### Results: isotopically pure lattice thermal conductivity at 300 K and electronic permittivity for crystals that contain phosphorus

Below are the isotopically pure lattice thermal conductivity at 300 K and electronic permittivity for 9 crystals that contain phosphorus. All values are my own calculations, done with r2SCAN in the unnamed plane-wave code.

```
crystal               lattice thermal conductivity at 300 K, single isotopes (W/(m K))  electronic relative permittivity
Ga3As2P (I-4m2)                                                                  37.30                              10.7
CdSiP2 (I-42d)                                                                   13.72                               9.6
GaP (zinc blende)                                                               114.21                               9.4
AlGa3InP5 (R3m)                                                                  36.77                               9.0
AlGa4P5 (I-4m2)                                                                  52.38                               8.9
MgSnAsP (I2_12_12_1)                                                             13.70                               8.9
Al2GaIn2P5 (R3m)                                                                 33.40                               8.6
AlP (wurtzite)                                                                   96.75                               7.4
AlP (zinc blende)                                                               107.06                               7.3
```

The electronic permittivity ranges from 7.3 for AlP (zinc blende) to 10.7 for Ga3As2P. In this set, knowing the isotopically pure lattice thermal conductivity at 300 K of a crystal tells me little about its electronic permittivity. Averaged over the 5 crystals that contain aluminium, the electronic permittivity is 8.2. For the rest it is 9.7.